I calculated the surface energy and mean nearest-neighbour distance of 8 films with (10-10) faces that contain tin with PET-OMat-S in UPET 0.3.1. The results are in the table.

```
crystal	crystal structure	film	surface energy (J/m²)	mean nearest-neighbour distance (Å)
CoSn(10-10)	P6/mmm	15.1 Å	1.3	2.5842
Mg2SnS3(10-10)	P-3m1	9.8 Å	0.6	2.4985
CoCu2Au3Sn6(10-10)	P-3m1	10.8 Å	0.6	2.6410
Ti3Sn(10-10)	P6_3/mmc	15.2 Å	1.4	2.8420
GaSn(10-10)	NiAs type	7.6 Å	0.4	2.7896
AuSn(10-10)	NiAs type	3.8 Å	0.5	2.8101
IrSn(10-10)	NiAs type	10.4 Å	1.1	2.6848
ZnNiSn2(10-10)	P-3m1	11.0 Å	0.7	2.5616
```

I see no clear link between the mean nearest-neighbour distance and the surface energy here. The surface energy is highest for Ti3Sn(10-10) (1.4 J/m²) and lowest for GaSn(10-10) (0.4 J/m²).